For each of 12 crystals that contain silicon, the table records the minimum direct gap, density and effective electron mass as calculated with r2SCAN in VASP 6.6.1.

```
crystal    structure  minimum direct gap (eV)  density (g/cm³)  electron mass (mₑ)
Si3CO8          P3m1                      5.8            2.064                0.59
Si2SnO6           C2                      4.3            3.558                0.58
Si4GePbN8         Pm                      2.1            5.095                0.56
InCuSi2O6         R3                      0.8            5.616                0.37
InAgSi2O6      I-42m                      1.8            6.787                0.39
Hg2SiH2O5       Imm2                      1.5            5.891                0.36
SnSiO4         P-6m2                      3.6            2.619                0.58
SnSiO4          R-3m                      3.6            2.619                0.58
SiP12O20         I23                      3.9            2.700                0.94
WSiSn2O8         R3m                      2.6            3.014                0.70
Tl2SiF6        Fm-3m                      5.4            6.133                0.54
Li2TiSiO5     P4/nmm                      4.1            3.116                2.30
```

In this table the highest density belongs to InAgSi2O6 (6.787 g/cm³) and the lowest to Si3CO8 (2.064 g/cm³). On the whole, the effective electron mass is smaller where the density is higher. One exception is Li2TiSiO5: its density of 3.116 g/cm³ is higher than the 2.619 g/cm³ of SnSiO4 (P-6m2), but its effective electron mass, 2.30 mₑ, is larger than that of SnSiO4 (P-6m2), 0.58 mₑ. Among the entries, 4 crystals contain tin. Their mean density is 2.953 g/cm³, while that of the others is 4.675 g/cm³.